Here are 14 crystals that contain selenium. Their volume per atom and density were calculated with MS2 in GPAW. Mean atomic mass comes straight from the formula, not from the calculations.

```
crystal     structure  volume per atom (Å³)  mean atomic mass (u)  density (g/cm³)
Hg3Te2Se         P3m1                32.672                   156              7.9
Hg4TeSeS2          Cm                28.882                   134              7.7
SnPbTeSe       P4/mmm                30.110                   133              7.3
Cd3Te2Se        P-3m1                25.455                   112              7.3
Cd2TeSe         P-4m2                31.270                   108              5.7
Cd2TeSe           R3m                31.277                   108              5.7
ZnCdHgSe3        P3m1                26.696                   103              6.4
CdSe         wurtzite                28.510                    96              5.6
GeSnSe4           I-4                30.312                    85              4.6
Cu2TeSe         P-6m2                18.022                    83              7.7
AlGaAg2Se4        I-4                24.574                    79              5.3
GeSe2          P3_121                27.036                    77              4.7
Zn5CdSe2S4       P3m1                21.477                    60              4.7
Al4SeC2S          I-4                15.811                    30              3.2
```

The largest volume per atom belongs to Hg3Te2Se (32.672 Å³) and the smallest to Al4SeC2S (15.811 Å³). Where the volume per atom is larger, the mean atomic mass is mostly higher as well.

Compare GeSnSe4 and Cd3Te2Se: the volume per atom of GeSnSe4 is larger (30.312 Å³ against 25.455 Å³), while its mean atomic mass is lower (85 u against 112 u). Another exception is Cd2TeSe (R3m) against Hg4TeSeS2. The volume per atom of Cd2TeSe (R3m) is larger, 31.277 Å³ against 28.882 Å³, but its mean atomic mass of 108 u is lower than the 134 u of Hg4TeSeS2. The 3 crystals that contain sulfur have a mean volume per atom of 22.057 Å³, the others 27.812 Å³.